### Films that contain titanium: mean nearest-neighbour distance and surface energy

We calculated the mean nearest-neighbour distance and surface energy of 12 films that contain titanium. The method was PET-MAD-S 1.6. The program was UPET 0.3.1. The results are collected in the table below.

```
crystal           crystal structure    film  mean nearest-neighbour distance (Å)  surface energy (J/m²)
TiVCo2Si2(100)               Pmn2_1   3.6 Å                                2.270                   2.74
TiTaSi4(010)                   Amm2   5.3 Å                                2.474                   2.23
Ti2Ta2Nb2C3(001)               C2/m  21.7 Å                                2.142                   2.52
Hf2TiC3(10-10)                P-3m1  11.1 Å                                2.147                   4.06
TiP(11-20)                 P6_3/mmc   6.9 Å                                2.387                   1.73
HfTiSi2Ge2(110)                F222   6.6 Å                                2.499                   1.60
TiAl2(010)                     Cmmm   6.1 Å                                2.732                   1.73
TiMo(001)                    P2_1/m  15.2 Å                                2.596                   2.65
Ti5C2N3(100)                   C2/m  13.1 Å                                2.044                   4.36
Ti2CN(11-20)                   R-3m   4.5 Å                                2.081                   3.77
TiVGe2(100)                    Imm2   8.0 Å                                2.538                   1.77
TiNbSi4(100)                   Amm2   3.5 Å                                2.449                   2.10
```

The surface energy is highest for Ti5C2N3(100). Its value is 4.36 J/m². The surface energy is lowest for HfTiSi2Ge2(110). Its value is 1.60 J/m². The mean nearest-neighbour distance and the surface energy tend to move in opposite directions. Where the mean nearest-neighbour distance is larger, the surface energy is usually lower. A few crystals may not follow this. Be careful with this trend. For TiMo(001), the mean nearest-neighbour distance is 2.596 Å and the surface energy is 2.65 J/m². For TiP(11-20), the mean nearest-neighbour distance is 2.387 Å and the surface energy is 1.73 J/m². Here the larger mean nearest-neighbour distance comes with a surface energy that is higher. Let us compare averages. The 4 crystals that contain carbon have a mean surface energy of 3.68 J/m². The rest have a mean surface energy of 2.07 J/m².